Listed below are 11 crystals of three elements with their densities of states near the Fermi level, as computed with AM05 in SIESTA 5.4.2. These calculations used structures relaxed in advance with PBE. The mean atomic mass is determined by the formula and requires no calculation.

| crystal | structure | mean atomic mass (u) | DOS within 0.2 eV of the Fermi level (states/eV per atom) |
|---|---|---|---|
| ZnAl4Pd | I422 | 46.62 | 0.361 |
| YPt2Pb2 | I4/mmm | 178.69 | 0.591 |
| GaMo6As | Pm-3 | 90.04 | 0.465 |
| VMo2N3 | R32 | 47.48 | 0.533 |
| YPt2Sb2 | I4/mmm | 144.52 | 0.349 |
| NaMnAs | P4/nmm | 50.95 | 0.691 |
| YGa2Pt2 | I4/mmm | 123.70 | 0.507 |
| AlPd3Pb2 | R-3m | 126.77 | 0.521 |
| FeBiTe3 | cubic perovskite | 129.53 | 1.064 |
| Al2NiCu | R3m | 44.05 | 0.465 |
| Al2BiP | R3m | 73.48 | 0.050 |

The density of states near the Fermi level ranges from 0.050 states/eV per atom for Al2BiP to 1.064 states/eV per atom for FeBiTe3. The mean atomic mass does not vary in any consistent way with the density of states near the Fermi level among these crystals. The 4 crystals that contain aluminium have a mean density of states near the Fermi level of 0.349 states/eV per atom, the others a mean of 0.600 states/eV per atom.